Outward shift of the neighbours, maximum shift of a host atom and defect formation energy in a set of point defects in crystals that contain tin

Below are the outward shift of the neighbours, maximum shift of a host atom and defect formation energy of 13 point defects in crystals that contain tin. They were calculated with LDA. The program was GPAW 26.7.0.

| crystal | crystal structure | defect | mean outward shift of neighbours (Å) | max. shift of a host atom (Å) | defect formation energy (eV) |
|---|---|---|---|---|---|
| GeSn | P3m1 | Ge vacancy (site 3 of 4), cell of 31 atoms | −0.401 | 0.8 | 1.5 |
| Si3Ge4Sn | P-43m | Sn-on-Ge antisite, cell of 32 atoms | 0.127 | 0.1 | 0.3 |
| Cd2Sn2Se3S | R3m | Cd vacancy (next to 3 S and 3 Se), cell of 31 atoms | 0.150 | 0.2 | 0.6 |
| SiGe7Sn4 | P3m1 | Sn-on-Ge antisite (site 1 of 7), cell of 36 atoms | 0.130 | 0.1 | 0.3 |
| Si4Ge5Sn | Cm | Sn-on-Ge antisite (site 4 of 5), cell of 30 atoms | 0.129 | 0.1 | 0.3 |
| ScSnSbTe4 | – | Te vacancy (next to 3 Sb), sheet, cell of 27 atoms | −0.160 | 0.2 | 1.5 |
| Ge3Sn | P3m1 | Ge-on-Sn antisite (site 1 of 2), cell of 32 atoms | −0.124 | 0.2 | −0.3 |
| SiGe10Sn | Pm | Ge vacancy (site 7 of 10), cell of 23 atoms | −0.509 | 1.7 | 1.9 |
| Si2GeSn | Pmm2 | Sn-on-Si antisite (next to 2 Si and 2 Sn), +2% biaxial strain in the (001) plane, cell of 32 atoms | 0.161 | 0.2 | 0.0 |
| Si2Ge3SnN8 | Pm | N vacancy (site 4 of 8), cell of 27 atoms | −0.180 | 0.5 | 1.9 |
| Si14GeSn | P-42m | Si vacancy (site 2 of 5), cell of 31 atoms | −0.318 | 0.5 | 2.9 |
| SiGe2Sn | P-4m2 | Si vacancy, cell of 31 atoms | −0.408 | 0.5 | 2.2 |
| SiGe6Sn | P3m1 | Si vacancy, cell of 31 atoms | −0.535 | 1.9 | 1.0 |

The table shows a tendency. The outward shift of the neighbours mostly falls as the defect formation energy grows. Compare the Cd vacancy in Cd2Sn2Se3S with the Ge-on-Sn antisite in Ge3Sn. The defect formation energy is higher for the Cd vacancy in Cd2Sn2Se3S (0.6 eV against −0.3 eV). The outward shift of the neighbours is larger for the Cd vacancy in Cd2Sn2Se3S (0.150 Å against −0.124 Å). This runs against the tendency. The Si vacancy in Si14GeSn has the highest defect formation energy in the table, at 2.9 eV. The Ge-on-Sn antisite in Ge3Sn has the lowest, at −0.3 eV. All defects here carry no charge. The energies refer to exchanging atoms with the pure elements.